# Computed estimated Vickers hardness and density of selected crystals that contain phosphorus

For each of 11 crystals that contain phosphorus, the table records the estimated Vickers hardness and density as calculated with MACE-MPA-0 in MACE.

| crystal | structure | estimated Vickers hardness (GPa) | density (g/cm³) |
|---|---|---|---|
| GaIn2Sb2P | Imm2 | 3.23 | 5.21 |
| Ga2PN | P3m1 | 5.46 | 4.75 |
| Ga3InSbP3 | R3m | 5.02 | 4.58 |
| InBP2 | P-4m2 | 3.43 | 4.33 |
| Ga2InB2P5 | I-4m2 | 5.58 | 4.06 |
| Al2In3P5 | R3m | 5.24 | 3.81 |
| Al3Ga2InP6 | P31m | 6.29 | 3.31 |
| Al3As2P | I-4m2 | 5.71 | 3.23 |
| Al3PN2 | Cmc2_1 | 9.59 | 2.90 |
| Al3PN2 | P3m1 | 9.88 | 2.86 |
| Al4GaP5 | Imm2 | 6.58 | 2.66 |

The estimated Vickers hardness ranges from 3.23 GPa for GaIn2Sb2P to 9.88 GPa for Al3PN2 (P3m1). The density and the estimated Vickers hardness broadly move in opposite directions: where the former is higher, the latter is usually lower. Compared with InBP2, Ga2PN has the higher density (4.75 g/cm³ against 4.33 g/cm³) and yet the higher estimated Vickers hardness (5.46 GPa against 3.43 GPa). Among the entries, 3 crystals contain nitrogen. Their mean estimated Vickers hardness is 8.31 GPa, while that of the others is 5.13 GPa.